**Calculated substitution energy, change in volume per atom and distance to the site's neighbours of point defects in crystals that contain selenium**

Calculations with PET-OMat-S in UPET 0.3.1 yield the substitution energy, change in volume per atom and distance to the site's neighbours of the 10 point defects in crystals that contain selenium in the table.

<table>
<tr><th>crystal</th><th>crystal structure</th><th>defect</th><th>substitution energy (eV)</th><th>change in volume (%)</th><th>mean distance to neighbours (Å)</th></tr>
<tr><td>Sn3TeSe2</td><td>P-3m1</td><td>Br-doped, cell of 24 atoms</td><td>−0.3</td><td>0.476</td><td>3.2344</td></tr>
<tr><td>PbSe</td><td>rock salt</td><td>Pd-doped, cell of 32 atoms</td><td>1.9</td><td>−2.827</td><td>2.7940</td></tr>
<tr><td>CuAgHgSiSe4</td><td>I-4</td><td>Ga-doped, cell of 32 atoms</td><td>−0.2</td><td>−0.480</td><td>2.6561</td></tr>
<tr><td>InTlCu2Se4</td><td>I-4</td><td>Zn-doped, cell of 32 atoms</td><td>−0.7</td><td>1.310</td><td>2.5050</td></tr>
<tr><td>GeSnSe4</td><td>I-4</td><td>Ga-doped, cell of 30 atoms</td><td>−0.1</td><td>−2.132</td><td>2.4454</td></tr>
<tr><td>Cu2GeSe2S</td><td>Imm2</td><td>Ga-doped, cell of 30 atoms</td><td>−0.9</td><td>−0.420</td><td>2.4188</td></tr>
<tr><td>ZnCdSeS</td><td>Pmm2</td><td>Al-doped, cell of 32 atoms</td><td>−0.3</td><td>−1.186</td><td>2.3803</td></tr>
<tr><td>CdHg5SeS5</td><td>P3m1</td><td>N-doped, cell of 36 atoms</td><td>3.3</td><td>−2.126</td><td>2.2356</td></tr>
<tr><td>VTl3Se4</td><td>I-43m</td><td>Cl-doped, cell of 32 atoms</td><td>−1.0</td><td>1.225</td><td>2.2312</td></tr>
<tr><td>La2SeO2</td><td>P-3m1</td><td>Ti-doped, cell of 30 atoms</td><td>3.2</td><td>−2.117</td><td>1.9619</td></tr>
</table>

Crystals with a higher substitution energy tend to have a smaller change in volume per atom. A counterexample is N-doped CdHg5SeS5, whose substitution energy of 3.3 eV is higher than the 1.9 eV of Pd-doped PbSe, while its change in volume per atom, −2.126 %, is larger than the −2.827 % found for Pd-doped PbSe. The mean substitution energy is −0.6 eV for the 3 crystals that contain copper and 1.0 eV for all others. All defects are taken as neutral, with energies for atoms exchanged with the pure elements.